The table below lists the maximum atomic spin moment and mean nearest-neighbour distance of 6 crystals that contain tin. All values were calculated with PBE in VASP 6.6.1.

```
crystal,max. spin moment of an atom (μB),mean nearest-neighbour distance (Å)
FeCo2SnB (P4/mmm),0.850,2.0967
Co3Sn2S2 (R-3m),0.352,2.3118
FeCu2SnSe4 (Fmm2),3.119,2.4490
MnCu2SnTe4 (I-42m),4.049,2.6455
NdPtSn (P-62m),3.032,2.9378
MnSn (P4/mmm),3.349,2.9403
```

The mean nearest-neighbour distance ranges from 2.0967 Å for FeCo2SnB up to 2.9403 Å for MnSn. On the whole, the mean nearest-neighbour distance tends to be larger where the maximum atomic spin moment is larger. An exception is FeCo2SnB: its maximum atomic spin moment is larger than that of Co3Sn2S2 (0.850 μB against 0.352 μB), yet its mean nearest-neighbour distance is smaller (2.0967 Å against 2.3118 Å).